Mean nearest-neighbour distance, minimum direct gap and density of crystals of space group I-4: calculated values

The table lists the mean nearest-neighbour distance, minimum direct gap and density of 8 crystals of space group I-4, which I calculated with HSE06 in the unnamed code. I list the mean atomic mass for reference. It comes from the formula, not from the calculations.

```
crystal     mean nearest-neighbour distance (Å)  mean atomic mass (u)  minimum direct gap (eV)  density (g/cm³)
InCu2BS4                                   2.11                    48                     2.50            4.468
AlCu2BSe4                                  2.21                    60                     2.65            5.142
BeCdSi2As4                                 2.36                    60                     1.84            4.642
GaInAg2S4                                  2.39                    66                     1.85            4.715
AlGaCu2Se4                                 2.42                    67                     1.78            5.080
LiAl2AgTe4                                 2.67                    85                     2.75            4.644
GaInHgTe4                                  2.70                   128                     1.40            6.225
AlGaTe5                                    2.70                   105                     2.06            5.337
```

As a tendency, I see a higher mean atomic mass in the crystals whose mean nearest-neighbour distance is larger.